Calculated minimum direct gap and ionisation energy of films that contain sulfur

Here we give the minimum direct gap and ionisation energy of 6 films that contain sulfur. The values come from PBE+D3 calculations in GPAW. The crystal structures were relaxed beforehand with PBE.

```
crystal        crystal structure                   film  minimum direct gap (eV)  ionisation energy (eV)
Zn2SeS(10-10)             P6_3mc                  3.4 Å                     2.23                    5.79
ZnS(11-20)              wurtzite                  7.7 Å                     2.67                    6.28
Si2SO3(001)                    –  7 Å, S at the surface                     2.90                    7.06
CdS(10-10)              wurtzite                  7.3 Å                     1.59                    5.96
BaSeS(010)                    Cc                  9.9 Å                     1.25                    4.36
SnS2(110)                  I-42d                 10.8 Å                     1.55                    6.24
```

Crystals with a higher ionisation energy mostly have a larger minimum direct gap as well. There are exceptions. Compare SnS2(110) and Zn2SeS(10-10): ionisation energy 6.24 eV and 5.79 eV, minimum direct gap 1.55 eV and 2.23 eV. Here the crystal with the higher ionisation energy has the smaller minimum direct gap, against the trend.

ZnS(11-20) and SnS2(110) are close in ionisation energy, with 6.28 eV and 6.24 eV. In minimum direct gap they are far apart, at 2.67 eV and 1.55 eV. Of all crystals here, Si2SO3(001) has the highest ionisation energy. Its value is 7.06 eV. The lowest ionisation energy belongs to BaSeS(010), with 4.36 eV.